## Survey of width of the top valence band and shortest interatomic distance across crystals that contain oxygen

The width of the top valence band and shortest interatomic distance tabulated here were calculated for 8 crystals that contain oxygen. The calculations used PBE and were run in the unnamed code.

```
crystal           top valence band width (eV)  shortest distance (Å)
TeO2 (fluorite)                           3.1                   2.33
MgO (rock salt)                           1.7                   2.13
HfO2 (P4_2/nmc)                           0.9                   2.07
ZnO (wurtzite)                            1.7                   2.00
MgAl2O4 (spinel)                          0.3                   1.94
Cu2O (Pn-3m)                              0.7                   1.86
SiO2 (P4_12_12)                           0.6                   1.62
SiO2 (P6_222)                             0.6                   1.62
```

On balance, a larger shortest interatomic distance goes with a larger width of the top valence band in this set. MgAl2O4 and SiO2 (P4_12_12) illustrate an exception: the shortest interatomic distance of MgAl2O4 (1.94 Å) is larger than that of SiO2 (P4_12_12) (1.62 Å), but the width of the top valence band of MgAl2O4 (0.3 eV) is smaller than that of SiO2 (P4_12_12) (0.6 eV).